We calculate mean nearest-neighbour distance and maximum zone-centre phonon frequency without LO shift for 11 crystals that contain antimony with PET-OMat-S, using UPET 0.3.1, and list them below.

| crystal | structure | mean nearest-neighbour distance (Å) | max. phonon at Γ, no LO shift (cm⁻¹) |
|---|---|---|---|
| NaZnSb | P4/nmm | 2.945 | 171 |
| FeSb | P6/mmm | 2.679 | 212 |
| FeRu6Sb | P4/mmm | 2.640 | 222 |
| Ba2NaLiSb2 | P-62m | 3.293 | 265 |
| AlGa2Sb3 | P3m1 | 2.691 | 311 |
| Ga4Sb2AsP | Cm | 2.500 | 324 |
| MgSiSb2 | P3m1 | 2.651 | 326 |
| In5Sb4N | R3m | 2.667 | 462 |
| Ga2BSb2As | Imm2 | 2.360 | 521 |
| In2B3Sb5 | R3m | 2.440 | 584 |
| FeSbO3 | P4mm | 1.980 | 650 |

The highest maximum zone-centre phonon frequency without LO shift belongs to FeSbO3 (650 cm⁻¹), the lowest to NaZnSb (171 cm⁻¹). Across the table, maximum zone-centre phonon frequencies without LO shift and mean nearest-neighbour distances mostly move in opposite directions. Not every pair follows the rule. The maximum zone-centre phonon frequency without LO shift of Ba2NaLiSb2 is higher than that of FeSb, 265 cm⁻¹ against 212 cm⁻¹, yet its mean nearest-neighbour distance, 3.293 Å, is larger than that of FeSb, 2.679 Å.